## Sheets that contain aluminium: energy above the bulk and band gap

For 9 sheets that contain aluminium we computed the energy above the bulk and band gap at the PBE+D3(BJ) level in GPAW 26.7.0. The results are given in the following table.

```
crystal                form  energy above the bulk (J/m²)  band gap (eV)
Al2SbAs            4 layers                           0.5           0.00
AlBiS3             3 layers                           0.4           0.00
AlCuAsI            2 layers                           0.5           0.00
NbAlTe4        single layer                           0.5           0.00
Al2GaInSe6     single layer                           0.4           0.39
AlAuSe2        single layer                           0.4           0.73
Al2GaInTeSe3       4 layers                           0.3           0.98
Al2TeSe            4 layers                           0.3           1.04
AlGa2In3Se3S3      2 layers                           0.3           1.18
```

If we take only the 5 crystals that contain selenium, the mean band gap is 0.86 eV. For the rest it is 0.00 eV. Broadly speaking, the crystals whose band gap is larger are the ones whose energy above the bulk is lower.